Each row is one of 11 crystals that contain platinum. The minimum optical phonon frequency, basal-plane Drude plasma energy and basal-plane product of resistivity and mean free path come from calculations with PBEsol. The program was GPAW 26.7.0.

| crystal | structure | min. optical phonon at Γ (cm⁻¹) | basal-plane Drude plasma energy (eV) | basal-plane product of resistivity and mean free path (×10⁻¹⁶ Ω m²) |
|---|---|---|---|---|
| PtRh | P-3m1 | 44 | 7.289 | 4.3 |
| Al2PtRh | P4/mmm | 103 | 7.188 | 7.5 |
| AuPt | P4/mmm | 102 | 7.051 | 7.0 |
| Cu2AgPt | P4mm | 100 | 6.978 | 8.3 |
| Ga2PtRh | P4/mmm | 75 | 6.568 | 7.8 |
| Al2PtW | P4/mmm | 86 | 6.067 | 9.7 |
| Pt2Si | I4/mmm | 135 | 6.032 | 17.2 |
| Cu2PtW | P4/mmm | 64 | 5.845 | 5.4 |
| Al2PtMo | P4/mmm | 110 | 4.994 | 9.9 |
| Ta2PtW | P4/mmm | 48 | 4.967 | 9.9 |
| BaCdPt | P-6m2 | 52 | 4.161 | 20.6 |

Pt2Si has the highest minimum optical phonon frequency in the table, at 135 cm⁻¹. PtRh has the lowest minimum optical phonon frequency, at 44 cm⁻¹. There is no clear link between basal-plane product of resistivity and mean free path and minimum optical phonon frequency in this table.